# Table of elastic constant C33, transverse speed of sound, longitudinal speed of sound and Poisson's ratio for crystals of two elements

Below, the elastic constant C33, transverse speed of sound, longitudinal speed of sound and Poisson's ratio are listed for 8 crystals of two elements. These values were obtained from calculations with PBE+D3 in SIESTA.

| crystal | structure | C33 (GPa) | transverse speed of sound (km/s) | longitudinal speed of sound (km/s) | Poisson's ratio |
|---|---|---|---|---|---|
| AlN | wurtzite | 358.35 | 6.1 | 10.47 | 0.24 |
| GeO2 | P4_2/mnm | 459.88 | 4.2 | 7.46 | 0.26 |
| GaN | wurtzite | 383.08 | 4.3 | 7.43 | 0.26 |
| ZnO | wurtzite | 242.24 | 2.4 | 5.94 | 0.40 |
| InN | wurtzite | 199.47 | 2.7 | 5.22 | 0.32 |
| CdS | wurtzite | 86.63 | 1.8 | 4.06 | 0.38 |
| CdSe | wurtzite | 76.94 | 1.4 | 3.47 | 0.40 |
| CdTe | wurtzite | 60.55 | 1.3 | 2.98 | 0.39 |

The elastic constant C33 ranges from 60.55 GPa for CdTe to 459.88 GPa for GeO2. A tendency can be seen for the longitudinal speed of sound to be higher where the elastic constant C33 is higher. Against this tendency, GeO2 has a higher elastic constant C33 than AlN (459.88 GPa against 358.35 GPa) and still a lower longitudinal speed of sound (7.46 km/s against 10.47 km/s). When one element is exchanged for heavier members of the same group, as in CdS 86.63 GPa, CdSe 76.94 GPa, CdTe 60.55 GPa, the elastic constant C33 falls at each step.